For 11 crystals that contain indium, the density, minimum direct gap and volume per atom were calculated with PBE+D3(BJ) using SIESTA. The values are given below. Unlike the other columns, the mean atomic mass is taken from the formula rather than from the calculations.

| crystal | structure | mean atomic mass (u) | density (g/cm³) | minimum direct gap (eV) | volume per atom (Å³) |
|---|---|---|---|---|---|
| GaIn3O6 | R3 | 51 | 6.88 | 1.3 | 12.312 |
| GaInO3 | R-3 | 47 | 6.66 | 1.6 | 11.604 |
| GaInN2 | Cm | 53 | 6.42 | 0.4 | 13.753 |
| Ga3InO6 | Cm | 42 | 5.90 | 1.6 | 11.817 |
| AlInCu2O4 | P-3m1 | 42 | 5.75 | 1.2 | 12.017 |
| In2CdTe4 | I-4 | 122 | 5.74 | 0.8 | 35.203 |
| In2BrN | R3m | 81 | 5.63 | 0.8 | 23.849 |
| InTe | P6_3/mmc | 121 | 5.58 | 0.3 | 36.082 |
| In4TeSe2S | P3m1 | 97 | 5.34 | 0.3 | 30.203 |
| GaInAsP | Pmm2 | 73 | 4.92 | 0.3 | 24.528 |
| AlIn7P8 | P-42m | 67 | 4.44 | 1.0 | 25.237 |

In terms of density, GaIn3O6 comes out on top with 6.88 g/cm³, and AlIn7P8 at the bottom with 4.44 g/cm³. Density and volume per atom run roughly against each other: the crystals with a higher density mostly have a smaller volume per atom.

Exceptions exist, such as In2CdTe4 compared with GaInAsP. The density of In2CdTe4 (5.74 g/cm³) is higher than that of GaInAsP (4.92 g/cm³), but its volume per atom (35.203 Å³) is larger than 24.528 Å³. That In2CdTe4 is denser than GaInAsP despite its larger volume per atom comes down to atomic mass. The atoms of In2CdTe4 average 122 u, those of GaInAsP only 73 u, and since density is mean atomic mass over volume per atom, this difference decides the result. This is also observed for InTe and AlIn7P8. Here, InTe is found to have the higher density of the two (5.58 g/cm³, against 4.44 g/cm³ for AlIn7P8), but a volume per atom of 36.082 Å³, which is larger than the 25.237 Å³ of AlIn7P8. Density is mean atomic mass divided by volume per atom. InTe has the larger volume per atom, but its atoms are heavier on average (121 u compared with 67 u for AlIn7P8), and this is why InTe ends up the denser of the two. Of the crystals listed, 4 contain oxygen. Their mean density is 6.30 g/cm³, against 5.44 g/cm³ for the remainder.